# Results for crystals of space group I2_12_12_1: formation energy, lattice parameter a and lattice parameter b

Listed here are the formation energy, lattice parameter a and lattice parameter b of 10 crystals of space group I2_12_12_1, as obtained from PBE calculations run in the unnamed code. The mean atomic mass is given by the formula of each crystal and was not computed.

```
crystal     formation energy (eV/atom)  mean atomic mass (u)  a (Å)  b (Å)
V2CoNiSiGe                       −0.37                    53  5.495   5.50
GaCuAsCl                         −0.27                    61  5.794   5.95
Si3Ge4Sn                          0.06                    62  5.743   5.75
GaAgAsCl                         −0.31                    72  6.059   6.49
AlGaSbAs                         −0.28                    73  5.982   5.99
CoNi5CuPt                        −0.01                    76  5.110   5.11
In4AsP3                          −0.24                    78  6.016   6.02
ZnSnSbP                          −0.08                    84  5.999   6.04
CdSnAsP                          −0.13                    84  6.054   6.12
ZnPbSbP                           0.05                   106  6.066   6.08
```

- Crystals with a larger lattice parameter a mostly have a larger lattice parameter b as well.
- One exception is In4AsP3. Its lattice parameter a is larger than that of ZnSnSbP (6.016 Å against 5.999 Å), and still its lattice parameter b, at 6.02 Å, is smaller than that of ZnSnSbP, at 6.04 Å.
- Of the crystals in the table, GaAgAsCl has the largest lattice parameter b (6.49 Å) and CoNi5CuPt the smallest (5.11 Å).
- The 5 crystals that contain arsenic have a mean lattice parameter b of 6.11 Å. For the others, the mean is 5.70 Å.